Net spin moments per atom of crystals of space group C2/m

Listed below are 11 crystals of space group C2/m with their net spin moments per atom, as calculated with HSEsol in VASP. Structural relaxation had been carried out earlier with a different method, r2SCAN. The mean atomic mass came from the formula alone and needed no calculation.

```
crystal    mean atomic mass (u)  net moment per atom (μB)
Na2IrO3                   47.70                       0.2
MnSbS2Br                  64.14                       1.0
MnH4Br2O2                 27.86                       0.6
MnH4Cl2O2                 17.99                       0.6
Cr5Te8                    98.52                       1.1
Cu2As2O7                  35.36                       0.2
Na2MnO3                   24.82                       0.5
MgMnO2                    27.81                       0.0
V3MoO8                    31.40                       0.4
MgFeO2                    28.04                       0.0
V3MoSe8                   73.38                       0.4
```

For the 8 crystals that contain oxygen, the mean net spin moment per atom came to 0.3 μB. The remaining crystals averaged 0.8 μB. The net spin moment per atom of a crystal here gave no useful indication of its mean atomic mass.